## Computed Fermi velocity, lattice parameter c and mean nearest-neighbour distance across crystals with the hcp structure

Below are 10 crystals with the hcp structure. For each, the table gives Fermi velocity, lattice parameter c and mean nearest-neighbour distance, calculated with WC in GPAW.

```
crystal  mean Fermi velocity (×10⁵ m/s)  c (Å)  mean nearest-neighbour distance (Å)
Ni                                1.977  4.028                                2.456
Lu                                3.053  5.354                                3.335
V                                 3.214  4.642                                2.587
Hf                                3.509  5.014                                3.103
Nb                                4.870  5.183                                2.836
Ta                                4.947  5.093                                2.876
Ru                                6.861  4.253                                2.636
Li                                7.914  5.035                                3.080
Ag                               12.989  4.706                                2.870
Al                               15.132  4.704                                2.841
```

Mean nearest-neighbour distance spans from 2.456 Å for Ni to 3.335 Å for Lu. So Lu has the largest mean nearest-neighbour distance and Ni the smallest mean nearest-neighbour distance. Crystals with a larger lattice parameter c mostly have a larger mean nearest-neighbour distance as well. The trend is not strict. One exception is Nb compared with Hf. The lattice parameter c of Nb is larger (5.183 Å against 5.014 Å). Its mean nearest-neighbour distance, 2.836 Å, is still smaller than the 3.103 Å of Hf.